## Point defects in crystals that contain osmium: substitution energy and change in volume per atom

The substitution energy and change in volume per atom given here for 7 point defects in crystals that contain osmium were calculated, with PBE as the method and VASP as the code.

```
crystal	crystal structure	defect	substitution energy (eV)	change in volume (%)
AgOsS3	R3c	W-doped, cell of 30 atoms	-1.2	1.00
LiCuOs2O6	R32	Ni-doped, cell of 40 atoms	0.0	-0.51
CsOs2O6	Fd-3m	Rb-doped, cell of 36 atoms	0.1	-0.47
HfOs	R-3m	Zr-doped, +2% biaxial strain in the (111) plane, cell of 32 atoms	0.3	0.09
Os	hcp	Pt-doped, cell of 36 atoms	0.4	0.21
V6OsGe	Pm-3	Ga-doped, cell of 32 atoms	0.4	0.09
HfOs2	P6_3/mmc	Ta-doped, cell of 36 atoms	1.0	-0.36
```

Sorting by the change in volume per atom does not put the substitution energy in any recognisable order here. W-doped AgOsS3 has the largest change in volume per atom in the table, 1.00 %, and Ni-doped LiCuOs2O6 the smallest, -0.51 %.